Table of net spin moment per atom and density of states near the Fermi level for crystals that contain palladium

The table lists the net spin moment per atom and density of states near the Fermi level of 9 crystals that contain palladium. All values were calculated with PBEsol in the unnamed code.

\begin{tabular}{lrr}
\hline
crystal & net moment per atom (μB) & DOS within 0.2 eV of the Fermi level (states/eV per atom) \\
\hline
FePd (P4/mmm) & 1.613 & 0.6 \\
FePd (C2/m) & 1.594 & 0.7 \\
CoAu2Pd3Sn2 (Pmm2) & 0.183 & 0.7 \\
CoPdSi (Amm2) & 0.189 & 0.7 \\
Ni4Pd3Si (Pm) & 0.130 & 1.3 \\
CoPd6Pt (R-3m) & 0.371 & 1.4 \\
CoNi6Pd (R-3m) & 0.696 & 1.6 \\
Ni3Pd (Cmmm) & 0.576 & 1.6 \\
Ni3Pd (P6\_3/mmc) & 0.586 & 1.9 \\
\hline
\end{tabular}

The density of states near the Fermi level is highest for Ni3Pd (P6_3/mmc) (1.9 states/eV per atom) and lowest for FePd (P4/mmm) (0.6 states/eV per atom). The density of states near the Fermi level varies without a clear pattern as the net spin moment per atom changes. Among the crystals, 4 contain nickel. On average, their density of states near the Fermi level is 1.6 states/eV per atom. The remaining crystals average 0.8 states/eV per atom.